Here we look at 8 crystals of space group P2/m that contain bromine. The table shows their formation energy, lattice parameter a, maximum zone-centre phonon frequency without LO shift and minimum optical phonon frequency. We calculated these values with PET-OMat-S+D3(BJ), using UPET 0.3.1.

```
crystal	formation energy (eV/atom)	a (Å)	max. phonon at Γ, no LO shift (cm⁻¹)	min. optical phonon at Γ (cm⁻¹)
TaPBr8	-0.83	5.97	258	-91.6
TaAsBr8	-0.91	6.05	249	-60.0
TaSbBr8	-0.99	6.19	248	-37.1
Al2PBrCl2	-1.16	6.65	545	26.2
ScAgBr4	-1.48	6.19	262	38.6
Sc2PBrCl2	-1.63	6.02	430	-62.9
CaCdBr4	-1.72	6.30	224	46.5
Lu2PBrCl2	-1.73	6.05	378	-56.0
```

The lattice parameter a is largest for Al2PBrCl2. Its value is 6.65 Å. The lattice parameter a is smallest for TaPBr8. Its value is 5.97 Å. There is a tendency in the table. Crystals with a larger lattice parameter a generally show a higher minimum optical phonon frequency. It holds for most crystals, but not necessarily for all. The trend has exceptions, and Al2PBrCl2 and ScAgBr4 are one example. Al2PBrCl2 has a larger lattice parameter a than ScAgBr4 (6.65 Å versus 6.19 Å). Still, the minimum optical phonon frequency of Al2PBrCl2 is lower (26.2 cm⁻¹ versus 38.6 cm⁻¹). Consider TaPBr8 5.97 Å, TaAsBr8 6.05 Å, TaSbBr8 6.19 Å. From one crystal to the next, one element is replaced by the next heavier one in its group. Each time, the lattice parameter a increases. Look at the signs of the phonon frequencies in this table. A negative value here stands for an imaginary frequency. An imaginary frequency means that the structure is not stable in this form.